Computed density and lattice parameter a of crystals of space group P3m1 that contain carbon

Here are 9 crystals of space group P3m1 that contain carbon with their density and lattice parameter a. None of these numbers were measured. They come from PBEsol calculations run in VASP 6.6.1. One column needs no calculation. The mean atomic mass comes straight from the formula.

| crystal | mean atomic mass (u) | density (g/cm³) | a (Å) |
|---|---|---|---|
| Hf2MoCN2 | 82.16 | 12.30 | 3.17 |
| Hf2WSiC4 | 77.12 | 9.47 | 3.36 |
| TiTa2AlC2 | 76.80 | 9.93 | 3.08 |
| HfNbSi2C4 | 46.95 | 6.21 | 3.27 |
| VMoC2 | 42.73 | 7.33 | 2.87 |
| ZrVCN | 42.05 | 6.59 | 2.97 |
| Al5Ga5As2C6 | 39.19 | 4.68 | 3.46 |
| TaSi5C6 | 32.79 | 4.97 | 3.12 |
| TiC | 29.94 | 4.51 | 3.15 |

- At the top for density stands Hf2MoCN2, with 12.30 g/cm³. At the bottom stands TiC, with 4.51 g/cm³.
- In most cases, the crystal with the higher density also has the higher mean atomic mass.
- TiTa2AlC2 and Hf2WSiC4 go against the trend. The density is 9.93 g/cm³ for TiTa2AlC2 and 9.47 g/cm³ for Hf2WSiC4. But the mean atomic mass is 76.80 u for TiTa2AlC2 and 77.12 u for Hf2WSiC4, so it is lower for TiTa2AlC2.
- Why is Hf2WSiC4 less dense than TiTa2AlC2, when its atoms are heavier? They take up more room: 13.523 Å³ per atom against 12.844 Å³. That extra room more than makes up for the extra mass.
- On average, the density is 9.33 g/cm³ for the 3 crystals that contain hafnium, and 6.33 g/cm³ for the others.